Here we have 13 sheets that contain sulfur, and for each one the table lists the mean nearest-neighbour distance and ionisation energy, all calculated with LDA in VASP 6.6.1.

\begin{tabular}{lrrr}
\hline
crystal & form & mean nearest-neighbour distance (Å) & ionisation energy (eV) \\
\hline
Sn2Se3S & single layer & 2.6385 & 6.23 \\
Sb4Se5S & single layer & 2.6022 & 5.83 \\
Al3TeSeS & single layer & 2.4056 & 5.78 \\
TaReS4 & single layer & 2.3844 & 5.95 \\
NbSI2 & single layer & 2.4974 & 5.43 \\
In3TeSeS & single layer & 2.5938 & 5.94 \\
Ga3TeSeS & single layer & 2.4030 & 5.68 \\
Mo2SeS3 & single layer & 2.3991 & 5.97 \\
Sn4TeSe2S & single layer & 2.6964 & 4.13 \\
Ge4Te2SeS & single layer & 2.5519 & 4.32 \\
SnS2 & parallel, S over S & 2.5591 & 6.87 \\
WS2 & turned 180°, S over W & 2.3903 & 5.51 \\
Sb8TeSe6S5 & single layer & 2.6155 & 5.29 \\
\hline
\end{tabular}

Nothing in the table has an ionisation energy above that of SnS2, 6.87 eV, or below that of Sn4TeSe2S, 4.13 eV. Sorting these crystals by mean nearest-neighbour distance tells us nothing clear about their ionisation energy.

The 6 crystals that contain tellurium have a mean ionisation energy of 5.19 eV, and the rest a mean of 5.97 eV. A pair worth pointing out is Ge4Te2SeS and SnS2, whose mean nearest-neighbour distance is nearly equal at 2.5519 Å and 2.5591 Å while their ionisation energy clearly isn't, at 4.32 eV and 6.87 eV.